Using GPAW 26.7.0 and HSE06@PBE, the band gaps were calculated for 11 crystals of space group I4/mcm. The results are tabulated below. Before these calculations, all structures were relaxed with PBE. The mean atomic mass given in the table is derived from the composition alone.

| crystal | band gap (eV) | mean atomic mass (u) |
|---|---|---|
| KInF4 | 5.6 | 38.32 |
| AlInO3 | 1.9 | 37.96 |
| LaAlO3 | 5.2 | 42.78 |
| KGaF4 | 6.9 | 30.80 |
| KTlF4 | 4.2 | 53.25 |
| Ba3SiO5 | 5.2 | 57.79 |
| KAuF4 | 4.4 | 52.01 |
| MgGeO3 | 3.7 | 28.99 |
| CsPb2Br5 | 3.9 | 118.35 |
| BaZrO3 | 5.0 | 55.31 |
| CsPbCl3 | 3.1 | 89.29 |

The band gaps and mean atomic masses listed here do not follow each other in any evident way. A mean band gap of 5.3 eV is found for the 4 crystals that contain potassium, against 4.0 eV for all other entries.